## Maximum gap near the Fermi level and maximum shift of a host atom of point defects in crystals that contain silicon

The following table contains maximum gap near the Fermi level and maximum shift of a host atom for 9 point defects in crystals that contain silicon. The values were calculated with the unnamed plane-wave code at the PBE level.

| crystal | crystal structure | defect | max. gap near the Fermi level (eV) | max. shift of a host atom (Å) |
|---|---|---|---|---|
| Si2N2O | Cmc2_1 | O vacancy, cell of 39 atoms | 4.4 | 0.250 |
| Mg2SiGeO6 | R3 | Mg-on-Si antisite, cell of 40 atoms | 4.4 | 0.263 |
| Si2GeO6 | C2 | Ge-on-Si antisite, cell of 36 atoms | 4.3 | 0.199 |
| ScInSi2O7 | C2 | O vacancy (site 3 of 4), cell of 32 atoms | 2.9 | 0.344 |
| SiGe3O8 | P2/m | O vacancy (site 4 of 4), cell of 47 atoms | 2.0 | 0.190 |
| TiSi2C3 | I-4m2 | C-on-Si antisite, cell of 54 atoms | 0.8 | 0.279 |
| Si4SnC5 | P3m1 | H interstitial, cell of 41 atoms | 0.8 | 0.272 |
| SiGe4SnN8 | R3m | Ge vacancy (4-fold site), cell of 27 atoms | 0.7 | 0.231 |
| Zn2SiGeAs4 | I-4 | Zn vacancy (site 1 of 2), cell of 39 atoms | 0.5 | 0.262 |

For these crystals, the maximum shift of a host atom cannot be judged from the maximum gap near the Fermi level, as no clear trend is seen. The 5 crystals that contain germanium have a mean maximum shift of a host atom of 0.229 Å, the others one of 0.286 Å.